## Crystals of 5 elements: band gaps

We run VASP 6.6.1 with DSH on 6 crystals of 5 elements and report their calculated band gaps in the table. The crystal structures stem from an earlier HSE06 relaxation. We derive the mean atomic mass from the formula, not from the calculations.

| crystal | structure | mean atomic mass (u) | band gap (eV) |
|---|---|---|---|
| LiTaNbAgO6 | R3 | 48 | 4.77 |
| Sr2Cu2SeSF2 | P4mm | 56 | 3.39 |
| CdCu2SiSe2S2 | Fmm2 | 61 | 2.37 |
| Zn3Al3SbAs2Se3 | Cm | 65 | 2.19 |
| Sr2Cu2SeOF2 | P4mm | 54 | 2.15 |
| Zn3Al3Sb2AsSe3 | Cm | 69 | 1.69 |

LiTaNbAgO6 shows the largest band gap in the table (4.77 eV), while Zn3Al3Sb2AsSe3 shows the smallest (1.69 eV). A higher mean atomic mass tends to go with a smaller band gap in this set. An exception is CdCu2SiSe2S2, whose mean atomic mass of 61 u is higher than that of Sr2Cu2SeOF2 (54 u), while its band gap, 2.37 eV, is larger than that of Sr2Cu2SeOF2, 2.15 eV.